Calculated maximum atomic spin moment and density of states near the Fermi level of crystals that contain nickel

For 12 crystals that contain nickel, the table gives maximum atomic spin moment and density of states near the Fermi level as calculated with rVV10 in VASP 6.6.1. These calculations use structures previously relaxed with PBEsol. The mean atomic mass needs no calculation beyond the formula.

| crystal | structure | max. spin moment of an atom (μB) | mean atomic mass (u) | DOS within 0.2 eV of the Fermi level (states/eV per atom) |
|---|---|---|---|---|
| MnFe2Ni2Pt3 | Pmmm | 3.15 | 108.66 | 0.89 |
| Fe2Ni2PdPt3 | Pmmm | 3.05 | 115.09 | 0.91 |
| Fe2Ni2Pt3Ir | Pmmm | 2.96 | 125.82 | 0.95 |
| Fe2Ni2CuPt3 | Pmmm | 2.96 | 109.73 | 0.89 |
| MnFe2Co3Ni2 | Pmmm | 2.77 | 57.60 | 1.08 |
| Fe2Co3Ni2Pt | Pmmm | 2.68 | 75.12 | 0.78 |
| FeNi | P4/mmm | 2.48 | 57.27 | 0.65 |
| MnCoNi2 | C2/m | 2.44 | 57.81 | 1.42 |
| Fe3Ni | Cu3Au type | 1.79 | 56.56 | 1.45 |
| CoNi2 | P-3m1 | 1.65 | 58.77 | 1.18 |
| MnAl2Ni | P4/mmm | 1.02 | 41.90 | 0.55 |
| Al4CoNi2Ru | Pmmm | 0.29 | 48.16 | 0.35 |

At 3.15 μB, the maximum atomic spin moment of MnFe2Ni2Pt3 is the largest in the table. At 0.29 μB, that of Al4CoNi2Ru is the smallest. In most cases, the crystals with the larger maximum atomic spin moment also have the higher mean atomic mass.

Compare FeNi with CoNi2: maximum atomic spin moment 2.48 μB against 1.65 μB, mean atomic mass 57.27 u against 58.77 u. The maximum atomic spin moment of FeNi is larger, and still its mean atomic mass is lower. For the 8 crystals that contain iron, the mean maximum atomic spin moment is 2.73 μB. For the rest it is 1.35 μB.